Crystals that contain silver: volume per atom, formation energy and density

Table 1 lists the volume per atom, formation energy and density of 7 crystals that contain silver, calculated at the PBEsol level with VASP. Unlike the other columns, the mean atomic mass is obtained from the formula rather than from the calculations.

| crystal | structure | volume per atom (Å³) | mean atomic mass (u) | formation energy (eV/atom) | density (g/cm³) |
|---|---|---|---|---|---|
| Cu2Ag3AuSn2 | Pm | 16.94 | 110.6 | -0.006 | 10.842 |
| AgS | C2/c | 19.02 | 70.0 | -0.014 | 6.107 |
| In5AgAu6 | P3m1 | 19.97 | 155.3 | 0.002 | 12.917 |
| Ag2Se | antifluorite | 20.78 | 98.2 | 0.010 | 7.852 |
| Ag2GeS3 | Cmc2_1 | 21.55 | 64.1 | -0.232 | 4.939 |
| Mg2AgSn2 | I4_1/amd | 23.06 | 78.8 | -0.118 | 5.672 |
| NbAg3Se4 | Ima2 | 25.30 | 91.6 | -0.191 | 6.009 |

Across the table, density and formation energy broadly rise together. Exceptions do occur. Cu2Ag3AuSn2 has a higher density than Ag2Se (10.842 g/cm³ against 7.852 g/cm³), yet its formation energy is lower (-0.006 eV/atom against 0.010 eV/atom). At 0.010 eV/atom, the formation energy of Ag2Se is the highest in the table. That of Ag2GeS3, -0.232 eV/atom, is the lowest.